## Ionisation energy, electron affinity and band gap calculated for films with (100) faces

The following table contains ionisation energy, electron affinity and band gap for 13 films with (100) faces. The values were calculated with GPAW at the rSCAN level. Prior to these calculations, all structures were relaxed using PBEsol.

| crystal | crystal structure | film | ionisation energy (eV) | electron affinity (eV) | band gap (eV) |
|---|---|---|---|---|---|
| TiO2(100) | P4_2/mnm | 6.9 Å | 8.257 | 5.715 | 2.54 |
| GaInTeS(100) | Pmn2_1 | 8.2 Å | 5.637 | 5.003 | 0.63 |
| CuAsS(100) | Pnma | 11.3 Å | 4.508 | 4.224 | 0.28 |
| GaAlP2(100) | Pmn2_1 | 7.7 Å | 6.047 | 3.873 | 2.17 |
| SiGe(100) | Iba2 | 6.8 Å, H-capped | 4.433 | 3.652 | 0.78 |
| AlGaO3(100) | C2/m | 11.8 Å | 7.556 | 3.591 | 3.97 |
| LiSbBr2F2(100) | Pmn2_1 | 7.8 Å | 7.001 | 3.476 | 3.52 |
| Zn3Se2S(100) | Cmc2_1 | 5.9 Å | 6.403 | 3.421 | 2.98 |
| BaCu2S2(100) | I4/mmm | 7.7 Å | 3.852 | 3.167 | 0.69 |
| Al2O3(100) | C2/m | 11.5 Å | 7.344 | 2.201 | 5.14 |
| BaLiTeF(100) | P4/nmm | 6.7 Å | 4.063 | 2.073 | 1.99 |
| CsSrBr3(100) | Pnma | 8.4 Å | 6.895 | 2.057 | 4.84 |
| HfO2(100) | P4_2/nmc | 10.7 Å | 6.040 | 1.764 | 4.28 |

Among the crystals listed, Al2O3(100) has the largest band gap, at 5.14 eV, and CuAsS(100) the smallest, at 0.28 eV. Where the ionisation energy is higher, the band gap is, as a rule, larger too. Against this trend, the band gap of TiO2(100) (2.54 eV) is smaller than that of CsSrBr3(100) (4.84 eV), even though the ionisation energy of TiO2(100) (8.257 eV) is higher than that of CsSrBr3(100) (6.895 eV). Also inconsistent with the tendency are the values for GaInTeS(100) and BaLiTeF(100). The band gap of GaInTeS(100) is smaller (0.63 eV against 1.99 eV), even though GaInTeS(100) has the higher ionisation energy (5.637 eV against 4.063 eV).